# Table of formation energy, volume per atom and bulk modulus, crystals that contain sodium

The table gives formation energy, volume per atom and bulk modulus of 7 crystals that contain sodium. These are calculated values, obtained with PBEsol in VASP.

| crystal | structure | formation energy (eV/atom) | volume per atom (Å³) | bulk modulus (GPa) |
|---|---|---|---|---|
| NaC | I4_1/acd | 0.2925 | 17.6 | 30.96 |
| NaLi2TaSe3S | Cm | -0.9948 | 33.4 | 9.38 |
| NaAlSe2 | I-42d | -1.0044 | 25.8 | 29.35 |
| CsNa3I4 | Pm-3m | -1.3779 | 41.1 | 13.58 |
| Na2GaH4ClO4 | P4/nmm | -1.5145 | 12.1 | 33.15 |
| NaTaO3 | cubic perovskite | -2.7099 | 12.3 | 207.50 |
| BaNaVF6 | P312 | -3.2049 | 16.2 | 51.74 |

The bulk modulus ranges from 9.38 GPa for NaLi2TaSe3S to 207.50 GPa for NaTaO3. In most cases, a larger volume per atom goes with a lower bulk modulus. The trend fails for CsNa3I4 and NaLi2TaSe3S. Of the two, CsNa3I4 has the larger volume per atom, at 41.1 Å³ against 33.4 Å³. Yet its bulk modulus of 13.58 GPa is higher than the 9.38 GPa of NaLi2TaSe3S. Na2GaH4ClO4 (12.1 Å³) and NaTaO3 (12.3 Å³) are close in volume per atom. Their bulk modulus values, 33.15 GPa and 207.50 GPa, are well apart.